Defect formation energy and outward shift of the neighbours of point defects in crystals that contain lanthanum, computed values

All defect formation energy and outward shift of the neighbours values for the 6 point defects in crystals that contain lanthanum below were calculated in SevenNet at the SevenNet-l3i5 level.

```
crystal,crystal structure,defect,defect formation energy (eV),mean outward shift of neighbours (Å)
La4InGe4Sn,P4/m,"Ge vacancy, cell of 29 atoms",1.188,0.0
LaMo6S8,R-3,"Mo vacancy, cell of 29 atoms",2.062,0.0
LaNi2Ge2,I4/mmm,"La vacancy, cell of 24 atoms",3.767,0.0
LaTeCl,Pnma,"La vacancy, cell of 23 atoms",5.326,0.1
LaScTa2O8,Cm,"O vacancy (site 4 of 8), cell of 23 atoms",5.934,0.2
La2LuYO6,Pm,"La vacancy (site 1 of 2), cell of 29 atoms",11.607,0.3
```

There is a general tendency for the defect formation energy to be higher in crystals whose outward shift of the neighbours is larger. At one end of the range stands the La vacancy in La2LuYO6, whose defect formation energy of 11.607 eV is the highest in the table, and at the other end the Ge vacancy in La4InGe4Sn, with 1.188 eV. All defects considered here are neutral, with energies given for atoms exchanged with the pure elements.